The table lists the calculated formation energy and degree of spin polarisation near the Fermi level of 8 crystals of space group Pmm2, obtained with PBE in VASP. The column of mean atomic mass comes from the formula, not from the calculations.

```json
[
  {"crystal": "KTiTeO", "formation energy (eV/atom)": -1.3833, "degree of spin polarisation (%)": 81.18, "mean atomic mass (u)": 57.6},
  {"crystal": "Zr3Hf4Mn", "formation energy (eV/atom)": 0.0751, "degree of spin polarisation (%)": 9.41, "mean atomic mass (u)": 130.3},
  {"crystal": "FeNi6Pt", "formation energy (eV/atom)": -0.0560, "degree of spin polarisation (%)": 72.56, "mean atomic mass (u)": 75.4},
  {"crystal": "Fe2Ni2PdPt3", "formation energy (eV/atom)": -0.1626, "degree of spin polarisation (%)": 55.75, "mean atomic mass (u)": 115.1},
  {"crystal": "CoCuAuPt", "formation energy (eV/atom)": -0.0005, "degree of spin polarisation (%)": 70.05, "mean atomic mass (u)": 128.6},
  {"crystal": "KTiSO", "formation energy (eV/atom)": -1.6682, "degree of spin polarisation (%)": 93.25, "mean atomic mass (u)": 33.8},
  {"crystal": "TiRuPb2O6", "formation energy (eV/atom)": -1.6353, "degree of spin polarisation (%)": 21.57, "mean atomic mass (u)": 65.9},
  {"crystal": "KTiSeO", "formation energy (eV/atom)": -1.5793, "degree of spin polarisation (%)": 98.59, "mean atomic mass (u)": 45.5}
]
```

- A higher mean atomic mass mostly goes with a lower degree of spin polarisation near the Fermi level.
- Compared with TiRuPb2O6, CoCuAuPt has the higher mean atomic mass (128.6 u against 65.9 u), yet its degree of spin polarisation near the Fermi level is higher, at 70.05 % against 21.57 %.
- In the series KTiSO 93.25 %, KTiSeO 98.59 %, KTiTeO 81.18 %, one element moves down its group, but the degree of spin polarisation near the Fermi level does not change in one direction throughout.